This brief collects calculated values of Young's modulus and transverse speed of sound for 10 crystals that contain gallium. All calculations were done with MACE-MPA-0+D3(BJ) in MACE 0.3.16.

| crystal | Young's modulus (GPa) | transverse speed of sound (km/s) |
|---|---|---|
| AlGa4InN6 (Cm) | 240.0 | 4.02 |
| AlGaIn2O6 (P-3m1) | 205.4 | 3.58 |
| AlGa3O6 (Cm) | 199.9 | 3.82 |
| Sc3Zn2GaO8 (R-3m) | 188.8 | 3.90 |
| AlGaAu2O4 (R-3m) | 164.5 | 2.51 |
| Y3GaO6 (R3) | 151.3 | 3.25 |
| Ga5AsP4 (Cm) | 107.0 | 3.08 |
| GaIn3As4 (Amm2) | 57.9 | 2.00 |
| GaInSb2 (P-4m2) | 54.3 | 1.92 |
| LiGaSe2 (I-42d) | 49.5 | 2.11 |

The Young's modulus ranges from 49.5 GPa for LiGaSe2 to 240.0 GPa for AlGa4InN6. On the whole, the Young's modulus and the transverse speed of sound rise together: a higher Young's modulus mostly goes with a higher transverse speed of sound. One exception is AlGaIn2O6. Its Young's modulus of 205.4 GPa is higher than the 188.8 GPa of Sc3Zn2GaO8, but its transverse speed of sound, 3.58 km/s, is lower than that of Sc3Zn2GaO8, 3.90 km/s. Taking only the 4 crystals that contain aluminium, the Young's modulus averages 202.4 GPa. The remaining crystals average 101.5 GPa.